The table lists the Fermi velocity and linear thermal expansion coefficient at 300 K of 9 crystals of the Cu3Au type, calculated with PBEsol in VASP.

| crystal | mean Fermi velocity (×10⁵ m/s) | linear thermal expansion at 300 K (×10⁻⁶/K) |
|---|---|---|
| Ag3Au | 10.78 | 16 |
| PdRu3 | 5.19 | 8 |
| LuTl3 | 7.60 | 22 |
| Al3Ag | 12.89 | 22 |
| InAu3 | 11.64 | 23 |
| HfRh3 | 4.35 | 8 |
| LaSn3 | 6.27 | 17 |
| LiPt3 | 5.14 | 9 |
| ZrPt3 | 3.78 | 8 |

The Fermi velocity ranges from 3.78 ×10⁵ m/s for ZrPt3 to 12.89 ×10⁵ m/s for Al3Ag. Crystals with a larger linear thermal expansion coefficient at 300 K tend to have a higher Fermi velocity. Compared with Ag3Au, LuTl3 has a larger linear thermal expansion coefficient at 300 K (22 ×10⁻⁶/K against 16 ×10⁻⁶/K), while its Fermi velocity is lower (7.60 ×10⁵ m/s against 10.78 ×10⁵ m/s).